### Calculated elastic constant C12 and lattice parameter c for crystals of space group P4_2/mmc

The table lists the elastic constant C12 and lattice parameter c of 8 crystals of space group P4_2/mmc, calculated with PBEsol in VASP.

```
crystal  C12 (GPa)  c (Å)
AgO           86.9  5.477
CuS           37.0  5.930
CuO           88.0  5.101
PdS           56.4  6.089
PbS           18.4  7.903
ReW3         195.4  5.029
PtS           66.1  6.068
CuSe          28.7  6.229
```

ReW3 has the highest elastic constant C12 in the table, 195.4 GPa, and PbS has the lowest, 18.4 GPa. The elastic constant C12 and the lattice parameter c tend to move in opposite directions: a higher elastic constant C12 usually goes with a smaller lattice parameter c. PdS and CuS break the pattern. The elastic constant C12 is 56.4 GPa for PdS and 37.0 GPa for CuS, yet the lattice parameter c of PdS, 6.089 Å, is larger than the 5.930 Å of CuS. Each step down the group in the series CuO 88.0 GPa, CuS 37.0 GPa, CuSe 28.7 GPa leads to a lower elastic constant C12. On average, the elastic constant C12 is 44.5 GPa for the 4 crystals that contain sulfur and 99.8 GPa for the rest.